In this experiment 6 crystals of space group R3m were calculated with TPSS in Quantum ESPRESSO, and their band gaps are set out below. No relaxation was performed at this stage. The structures had already been relaxed with PBEsol. Mean atomic masses were obtained from the formulae rather than computed.

| crystal | mean atomic mass (u) | band gap (eV) |
|---|---|---|
| Li3Zr2Ir3B | 87.9 | 0.00 |
| Li3Hf2Ir3B | 107.3 | 0.00 |
| Cs2TiBr3Cl3 | 73.3 | 1.85 |
| SrTiO3 | 36.7 | 2.14 |
| Sc2O3 | 27.6 | 3.23 |
| Al2O3 | 20.4 | 4.41 |

The mean atomic mass and the band gap broadly run against each other: crystals whose mean atomic mass is higher mostly have a smaller band gap. A mean band gap of 3.26 eV is found for the 3 crystals that contain oxygen, and of 0.62 eV for the rest.